## Table of density of states near the Fermi level and density for crystals that contain iron

This table holds calculated density of states near the Fermi level and density for 12 crystals that contain iron. The calculations used r2SCAN and were run in the unnamed plane-wave code.

| crystal | structure | DOS within 0.2 eV of the Fermi level (states/eV per atom) | density (g/cm³) |
|---|---|---|---|
| In2FeF4 | I4/mmm | 0.6 | 5.130 |
| Sr2FeBiO6 | Fm-3m | 0.1 | 6.677 |
| Fe5Co4Ni | P4/mmm | 0.6 | 8.304 |
| FeCoPd2 | F-43m | 0.9 | 9.969 |
| Fe5Ni2Pd2Pt | P4mm | 0.7 | 10.441 |
| FeSn | P6/mmm | 0.5 | 7.894 |
| Fe2Co3Au3 | P4mm | 0.6 | 13.193 |
| InFe | P6/mmm | 0.5 | 7.617 |
| FeNiB2 | P2_1/m | 0.3 | 7.322 |
| Fe2Co3Ag3 | P4mm | 0.6 | 9.233 |
| Fe4Ni3 | C2/m | 0.7 | 8.157 |
| MnFePt6 | Fm-3m | 0.7 | 17.940 |

Where the density of states near the Fermi level is higher, the density is mostly higher too. The tendency does not hold for Fe4Ni3 and Fe2Co3Au3. With 0.7 states/eV per atom against 0.6 states/eV per atom, Fe4Ni3 has the higher density of states near the Fermi level, but its density, 8.157 g/cm³, is lower than that of Fe2Co3Au3, 13.193 g/cm³. In this set, MnFePt6 has the highest density and In2FeF4 the lowest density, with values of 17.940 g/cm³ and 5.130 g/cm³.